This table holds minimum optical phonon frequency, mean nearest-neighbour distance, maximum zone-centre phonon frequency without LO shift and formation energy of 11 crystals of two elements, each computed with LDA using SIESTA 5.4.2.

| crystal | structure | min. optical phonon at Γ (cm⁻¹) | mean nearest-neighbour distance (Å) | max. phonon at Γ, no LO shift (cm⁻¹) | formation energy (eV/atom) |
|---|---|---|---|---|---|
| SiC | P6_3mc | 191.1 | 1.8806 | 930.67 | −0.28 |
| ZnO | P4_2/mnm | 30.9 | 1.9159 | 620.95 | −1.73 |
| WO3 | ReO3 type | −220.4 | 1.8923 | 617.29 | −2.52 |
| WS2 | P4_2/mnm | −70.9 | 2.3440 | 506.58 | −0.64 |
| LiZn | Fd-3m | 181.3 | 2.5580 | 473.30 | −0.19 |
| LiZn | P4/mmm | 415.4 | 2.5511 | 424.31 | −0.11 |
| Pd2Si | antifluorite | 199.9 | 2.4294 | 338.29 | −0.64 |
| Ge3Sn | P-4m2 | 59.8 | 2.5212 | 262.55 | 0.04 |
| NiTe2 | CdI2 type | 87.9 | 2.5640 | 226.71 | −0.14 |
| Ru3Ge | Cu3Au type | −64.6 | 2.6709 | 222.94 | 0.25 |
| Au3Sn | Cu3Au type | 65.1 | 2.9513 | 153.02 | −0.03 |

In most cases a higher formation energy comes with a larger mean nearest-neighbour distance. The comparison between Ge3Sn and NiTe2 breaks the pattern. The formation energy is 0.04 eV/atom for Ge3Sn and −0.14 eV/atom for NiTe2, but the mean nearest-neighbour distance of Ge3Sn, 2.5212 Å, is smaller than the 2.5640 Å found for NiTe2.

Imaginary frequencies appear in the table as negative values, and their presence means the structure is not stable in this form.